The table below lists the volume per atom, band gap, effective electron mass and effective hole mass of 20 crystals that contain zinc, all calculated with PBEsol in VASP. With PBEsol, calculated band gaps usually come out smaller than the measured values. We should add that calculations like these do not establish that all of the crystals can be made. Some of them exist only on paper.

\begin{tabular}{lrrrr}
\hline
crystal & volume per atom (Å³) & band gap (eV) & electron mass (mₑ) & hole mass (mₑ) \\
\hline
Zn2CdHgTe4 (I-4) & 31.0 & 0.5 & 0.04 & 0.1 \\
MgZn4Te5 (I-4m2) & 29.0 & 1.3 & 0.10 & 0.2 \\
ZnCd2HgSe2S2 (Aem2) & 25.1 & 0.4 & 0.05 & 0.1 \\
MgZnSe2 (P6\_3mc) & 24.3 & 1.6 & 0.13 & 0.3 \\
Zn5Te2Se2S (R3m) & 23.9 & 0.3 & 0.09 & 0.2 \\
Zn2TeSe (P2) & 22.6 & 0.4 & 0.06 & 0.1 \\
Zn5CdSe4S2 (R3) & 22.2 & 1.2 & 0.11 & 0.3 \\
Mg3Zn5Se4S4 (Pm) & 22.0 & 1.8 & 0.16 & 0.4 \\
ZnCdHgS3 (C2) & 20.3 & 0.8 & 0.21 & 0.7 \\
NaLaZn3CdP4 (Pm) & 19.8 & 0.5 & 0.31 & 0.3 \\
Zn4SiS6 (Cc) & 19.2 & 1.6 & 0.23 & 0.6 \\
Zn2BeSeS2 (I-4m2) & 18.4 & 2.3 & 0.19 & 0.4 \\
Zn2BeSeS2 (Imm2) & 18.4 & 2.6 & 0.20 & 0.4 \\
Zn2SO (Cm) & 15.1 & 1.2 & 0.16 & 0.4 \\
La2ZrZnO6 (R-3) & 13.1 & 3.8 & 1.82 & 0.9 \\
MgZn5Cd2O8 (Pm) & 12.8 & 0.4 & 0.10 & 0.4 \\
ZnGaTlO4 (R3m) & 12.3 & 0.4 & 0.12 & 0.6 \\
TaNbZnO6 (P4\_2nm) & 11.4 & 2.5 & 1.04 & 1.9 \\
MgZn2Al2Si3N8 (Pm) & 10.4 & 2.1 & 0.35 & 1.0 \\
Mg6ZnO7 (I4/mmm) & 9.4 & 2.8 & 0.40 & 0.8 \\
\hline
\end{tabular}

Of all the crystals in the table, Zn2CdHgTe4 has the largest volume per atom, 31.0 Å³, and Mg6ZnO7 the smallest, 9.4 Å³. Broadly speaking, the crystals with a larger effective hole mass are those with a smaller volume per atom, though the link is a tendency rather than a rule. One exception is ZnCdHgS3 compared with Zn2SO. Its effective hole mass of 0.7 mₑ exceeds the 0.4 mₑ of Zn2SO, while its volume per atom of 20.3 Å³ is larger than the 15.1 Å³ of Zn2SO. Likewise, Zn4SiS6 has a larger effective hole mass than MgZn5Cd2O8 (0.6 mₑ versus 0.4 mₑ), but its volume per atom is larger, with 19.2 Å³ for Zn4SiS6 compared with 12.8 Å³ for MgZn5Cd2O8. Taking the 6 crystals that contain oxygen as one group, we find a mean volume per atom of 12.3 Å³, and for all other crystals 21.9 Å³.